# Band gap and effective electron mass of selected crystals that contain aluminium

The band gap and effective electron mass of 14 crystals that contain aluminium were determined by revPBE calculations in VASP 6.6.1 and are presented below. The geometries used here were obtained from an earlier relaxation with PBEsol. Values of the mean atomic mass follow from the formula of each crystal and are not calculation results.

| crystal | mean atomic mass (u) | band gap (eV) | electron mass (mₑ) |
|---|---|---|---|
| AlGaInAs3 (Pm) | 72.72 | 0.51 | 0.041 |
| AlGaInAs3 (Pc) | 72.72 | 0.60 | 0.043 |
| AlGaIn2O6 (R3) | 42.23 | 2.31 | 0.238 |
| Al2AsP (F-43m) | 39.96 | 1.48 | 0.321 |
| Al2AsP (Ima2) | 39.96 | 1.31 | 0.307 |
| Al2AsP (Pm) | 39.96 | 1.36 | 0.318 |
| Al2AsP (R3m) | 39.96 | 1.43 | 0.327 |
| AlGa2InO6 (R3) | 37.72 | 2.80 | 0.256 |
| Sc2Zn2AlInO8 (Cm) | 35.03 | 2.13 | 0.299 |
| LaAlSi2O7 (C2) | 30.37 | 4.85 | 0.525 |
| Al2SiGeO7 (Cm) | 24.24 | 3.83 | 0.456 |
| AlGaInB5N8 (Pm) | 23.60 | 2.60 | 0.758 |
| AlCuC2O6 (R-3) | 21.05 | 1.39 | 1.214 |
| Al2O3 (R-3c) | 20.39 | 6.17 | 0.384 |

In general, the mean atomic mass is lower where the band gap is larger, although the relation is not strict. This tendency is not without exceptions. Although AlGa2InO6 has the larger band gap (2.80 eV against 1.39 eV for AlCuC2O6), its mean atomic mass of 37.72 u is higher than that of AlCuC2O6, 21.05 u. Likewise, AlGaIn2O6 does not follow the trend when compared with Al2AsP (Ima2): its band gap is larger (2.31 eV against 1.31 eV), whereas its mean atomic mass, at 42.23 u, is higher than the 39.96 u of Al2AsP (Ima2). Among the crystals considered, Al2O3 has the largest band gap (6.17 eV), while AlGaInAs3 (Pm) has the smallest (0.51 eV). The 6 crystals that contain arsenic have a mean band gap of 1.11 eV, compared with 3.26 eV for the remaining entries.